## Crystals that contain magnesium: band gap and refractive index

Using r2SCAN+D4 in the unnamed plane-wave code, we obtain the band gap and refractive index of 10 crystals that contain magnesium. The table below lists the results.

```
crystal    structure  band gap (eV)  long-wavelength refractive index
MgBe2As2       P-3m1            0.8                             3.060
MgCdTe2       Pmc2_1            2.1                             2.444
MgSe       NiAs type            3.1                             2.412
Mg6SeS5        P-62m            3.9                             2.253
MgS        NiAs type            4.1                             2.222
Mg2InAgS4      I-42m            2.3                             2.198
Mg2GaAgS4      I-42m            2.7                             2.186
MgSe          P6_3mc            3.4                             2.060
SrMg2O3         Immm            4.1                             1.809
MgF2        P4_2/mnm            8.1                             1.397
```

Where the refractive index is higher, the band gap is mostly smaller. An exception is Mg6SeS5: its refractive index of 2.253 is higher than that of Mg2GaAgS4 (2.186), while its band gap of 3.9 eV is larger than that of Mg2GaAgS4 (2.7 eV). The refractive index is highest for MgBe2As2, at 3.060, and lowest for MgF2, at 1.397.